Computed mean nearest-neighbour distance and formation energy in crystals that contain nickel

The table below lists the mean nearest-neighbour distance and formation energy of 15 crystals that contain nickel, which I calculated with PET-OMat-S in UPET. Unlike the other columns, the mean atomic mass came from the formula alone.

\begin{tabular}{lrrrr}
\hline
crystal & structure & mean atomic mass (u) & mean nearest-neighbour distance (Å) & formation energy (eV/atom) \\
\hline
NiPd5 & P-3m1 & 98 & 2.676 & 0.01 \\
In2Ni3Bi2 & C2/m & 118 & 2.638 & -0.03 \\
InNi2 & P6\_3/mmc & 77 & 2.530 & -0.02 \\
Co4NiCu2Pt & P2/m & 77 & 2.509 & 0.08 \\
ZrNiGe2 & Pmn2\_1 & 74 & 2.502 & -0.45 \\
Ni2Cu2Ru & I4/mmm & 69 & 2.496 & 0.18 \\
Fe4Co3Ni3Pd2 & P321 & 66 & 2.485 & 0.03 \\
MnFeCo3Ni3 & P4mm & 58 & 2.483 & -0.04 \\
FeCo3Ni & R3m & 58 & 2.482 & 0.02 \\
Zr2Ni2PtRuSi4 & C222 & 71 & 2.453 & -0.81 \\
CoNiGe2 & Pmn2\_1 & 66 & 2.346 & -0.26 \\
Co2NiSi6 & Cmcm & 38 & 2.314 & -0.44 \\
Ni3S2 & R32 & 48 & 2.246 & -0.36 \\
CoNiPBr & P3m1 & 57 & 2.240 & 0.02 \\
Zn2NiCuS8 & P-1 & 42 & 2.196 & -0.27 \\
\hline
\end{tabular}

The smallest mean nearest-neighbour distance belonged to Zn2NiCuS8 (2.196 Å) and the largest mean nearest-neighbour distance to NiPd5 (2.676 Å). There was a general tendency for a higher mean atomic mass to go with a larger mean nearest-neighbour distance. One exception was Zr2Ni2PtRuSi4: its mean atomic mass was higher than that of Fe4Co3Ni3Pd2 (71 u against 66 u), yet its mean nearest-neighbour distance was smaller (2.453 Å against 2.485 Å).